# Densities of states near the Fermi level for a set of crystals of space group I4/mmm that contain aluminium

This file holds densities of states near the Fermi level for 8 crystals of space group I4/mmm that contain aluminium. The values come from r2SCAN+rVV10 calculations run in VASP. Before these calculations, all structures had been relaxed with PBEsol. Note on mean atomic mass: it is derived from the formula alone.

```
crystal,DOS within 0.2 eV of the Fermi level (states/eV per atom),mean atomic mass (u)
Al6CoNi2,0.518,37.6
LaAl4,0.473,49.4
Al5Sn2,0.411,53.2
TiAl3,0.399,32.2
Mg2Al5,0.370,26.2
Al5In2,0.365,52.1
Al5Ni2,0.309,36.0
BaAl4,0.243,49.1
```

Al6CoNi2 has the highest density of states near the Fermi level in the table, 0.518 states/eV per atom. BaAl4 has the lowest density of states near the Fermi level, 0.243 states/eV per atom. The density of states near the Fermi level does not follow the mean atomic mass in any clear way in these data.